Results for crystals that contain oxygen: Debye temperature, elastic constant C11 and mean nearest-neighbour distance

Below are the Debye temperature, elastic constant C11 and mean nearest-neighbour distance of 9 crystals that contain oxygen. All values come from MACE-MPA-0+D3(BJ) calculations run in MACE 0.3.16.

```
crystal             elastic Debye temperature (K)  C11 (GPa)  mean nearest-neighbour distance (Å)
ZrSiO4 (F-43m)                             308.48      112.8                                1.688
LiBrO3 (R3m)                               225.74       56.3                                1.742
LuGaO3 (R3c)                               418.84      299.8                                1.994
HfZnO3 (R3c)                               448.31      235.0                                1.999
Lu3GaO6 (R3)                               395.45      289.5                                2.078
Ba2CaTi3O9 (P-3m1)                         637.26      337.5                                2.138
Ba2Ti3PbO9 (P-3m1)                         557.79      326.0                                2.156
NaLaZr2O6 (P4/mmm)                         504.15      305.8                                2.228
SrO (rock salt)                            445.54      188.3                                2.577
```

The largest and smallest values of mean nearest-neighbour distance are found for SrO (2.577 Å) and ZrSiO4 (1.688 Å) respectively. The Debye temperature mostly increases along with the mean nearest-neighbour distance, with some exceptions. SrO is an exception to this: its mean nearest-neighbour distance is larger than that of Ba2CaTi3O9 (2.577 Å against 2.138 Å), yet its Debye temperature is lower (445.54 K against 637.26 K).